Change in volume per atom, density of states near the Fermi level and distance to the site's neighbours of point defects in crystals that contain silicon

This table gathers calculated change in volume per atom, density of states near the Fermi level and distance to the site's neighbours for 10 point defects in crystals that contain silicon. The calculations were done in VASP 6.6.1 with PBE.

| crystal | crystal structure | defect | change in volume (%) | DOS within 0.4 eV of the Fermi level (states/eV per atom) | mean distance to neighbours (Å) |
|---|---|---|---|---|---|
| MoSi4C5 | P3m1 | N-doped, cell of 40 atoms | -0.5 | 0.256 | 1.9911 |
| Si2GeC | R3m | 12.5% Al, +0.5% biaxial strain in the (0001) plane | 1.2 | 0.144 | 2.1419 |
| Si4GeC3 | P-43m | 6.25% Al | 0.6 | 0.187 | 2.1423 |
| PdPt3Si2 | C222 | 25% As | 2.9 | 0.313 | 2.5689 |
| SiSn | R3m | 25% P | 6.6 | 0.198 | 2.6322 |
| W4Si7Ge | Amm2 | As-doped, cell of 24 atoms | 1.1 | 0.191 | 2.6923 |
| HfTiSi4 | Amm2 | 25% Ga | 2.5 | 0.303 | 2.6974 |
| PdPt3Si4 | Pm | 12.5% As | 2.2 | 0.308 | 2.7103 |
| ZrSi | Pnma | 6.25% Nb, −0.75% biaxial strain in the (010) plane | -0.5 | 0.326 | 2.7449 |
| Ti3TaSi4 | Pmmm | 25% As | 3.5 | 0.560 | 2.8439 |

On the whole, the distance to the site's neighbours goes up with the density of states near the Fermi level: where the density of states near the Fermi level is higher, the distance to the site's neighbours tends to be larger too. The tendency does not hold everywhere. Compare N-doped MoSi4C5 and Si4GeC3 with 6.25% Al: the density of states near the Fermi level is 0.256 states/eV per atom for N-doped MoSi4C5 and 0.187 states/eV per atom for Si4GeC3 with 6.25% Al, while the distance to the site's neighbours is 1.9911 Å for N-doped MoSi4C5 and 2.1423 Å for Si4GeC3 with 6.25% Al, so the distance to the site's neighbours of N-doped MoSi4C5 is smaller.